# Results for sulfur vacancies: maximum shift of a host atom and defect formation energy

Below, the maximum shift of a host atom and defect formation energy are listed for 7 sulfur vacancies. These values were obtained from calculations with PET-OMat-S in UPET 0.3.1.

```
crystal  crystal structure                                               defect  max. shift of a host atom (Å)  defect formation energy (eV)
Mg4CdS5                R3m            S vacancy (site 3 of 5), cell of 29 atoms                          0.234                          4.34
Mg8SeS7               P3m1            S vacancy (site 1 of 7), cell of 47 atoms                          0.321                          4.27
Na3TaS4              P-43m                          S vacancy, cell of 31 atoms                          0.292                          3.89
PbSnS2                C2/m  S vacancy (next to 4 Pb and 2 Sn), cell of 31 atoms                          0.314                          1.93
Cd2HgS3               P3m1            S vacancy (site 1 of 6), cell of 35 atoms                          1.139                          1.11
Sb2S3                    –     S vacancy (3-fold site), sheet, cell of 29 atoms                          0.650                          0.96
HfS2                     –                   S vacancy, sheet, cell of 35 atoms                          0.914                         -0.14
```

- The defect formation energy is highest for the S vacancy in Mg4CdS5 (4.34 eV) and lowest for the S vacancy in HfS2 (-0.14 eV).
- A tendency can be seen for the maximum shift of a host atom to be smaller where the defect formation energy is higher.
- This does not hold for the S vacancy in Mg8SeS7 and the S vacancy in Na3TaS4. The defect formation energy of the S vacancy in Mg8SeS7 is higher (4.27 eV against 3.89 eV), but its maximum shift of a host atom is larger, at 0.321 Å against 0.292 Å.

Neutral defects were assumed throughout, with energies referred to exchange of atoms with the pure elements.